The table below lists the surface energy and mean nearest-neighbour distance of 8 films that contain silicon, calculated with PET-OMAD-S in UPET.

| crystal | crystal structure | film | surface energy (J/m²) | mean nearest-neighbour distance (Å) |
|---|---|---|---|---|
| Mg2SiSnN4(100) | I-4 | 9.5 Å | 2.9 | 1.8620 |
| HfVSi(100) | P4/nmm | 9.1 Å | 2.6 | 2.5566 |
| MoSi2(11-20) | P6_222 | 3.8 Å | 2.4 | 2.4843 |
| ZrTiSi4(010) | Amm2 | 3.6 Å | 2.1 | 2.4406 |
| TaReSi4(100) | C2/m | 7.9 Å | 1.9 | 2.5385 |
| CoNi2Si6(100) | I4/mmm | 7.6 Å | 1.6 | 2.2897 |
| PdRuSi2(001) | P2_1 | 4.7 Å | 1.4 | 2.4077 |
| CdSiCS(11-20) | P3m1 | 6.7 Å | 0.6 | 2.0133 |

No consistent tendency linking surface energy to mean nearest-neighbour distance can be made out from these data. In terms of surface energy, Mg2SiSnN4(100) comes out on top with 2.9 J/m², and CdSiCS(11-20) at the bottom with 0.6 J/m².